## Table of maximum atomic spin moment and maximum gap near the Fermi level for point defects in crystals that contain sulfur

The table lists 13 point defects in crystals that contain sulfur with their maximum atomic spin moment and maximum gap near the Fermi level. All values were calculated with r2SCAN in VASP. The structures used here come from an earlier relaxation with PBE.

```
crystal      crystal structure                                                              defect  max. spin moment of an atom (μB)  max. gap near the Fermi level (eV)
Zn2SeS                    P3m1  Fe-doped, +3% biaxial strain in the (0001) plane, cell of 36 atoms                             3.485                                1.07
Ga2NiS4                      –                                 Ga vacancy, sheet, cell of 27 atoms                             1.197                                0.39
Bi2Sb2Te3S3                  –                                   Ti-doped, sheet, cell of 20 atoms                             0.804                                0.79
Mg2C2S3O3                   C2                                           N-doped, cell of 30 atoms                             0.438                                2.11
Cd2SeSO8                    Pm                          Cd vacancy (site 2 of 2), cell of 23 atoms                             0.424                                2.74
NaBiS2                    R-3m                                  S-on-Bi antisite, cell of 28 atoms                             0.299                                0.89
Mg2SeS                    P3m1                                          Sb-doped, cell of 36 atoms                             0.287                                1.94
MgCdS2                    P3m1                                        Cd vacancy, cell of 35 atoms                             0.267                                2.30
InPS4                      I-4                                        In vacancy, cell of 29 atoms                             0.255                                1.00
GaInS3                      Cm                                          Pb-doped, cell of 30 atoms                             0.236                                0.38
SnSeS                        –                                                     14.3% As, sheet                             0.171                                0.77
Sc2CdS4                    I-4                                          Zn-doped, cell of 35 atoms                             0.102                                2.65
PbS                  rock salt                                         S vacancy, cell of 31 atoms                             0.000                                0.20
```

Here the maximum gap near the Fermi level does not follow the maximum atomic spin moment in any clear way. The maximum atomic spin moment reaches its maximum for Fe-doped Zn2SeS and its minimum for the S vacancy in PbS. The two values are 3.485 μB and 0.000 μB.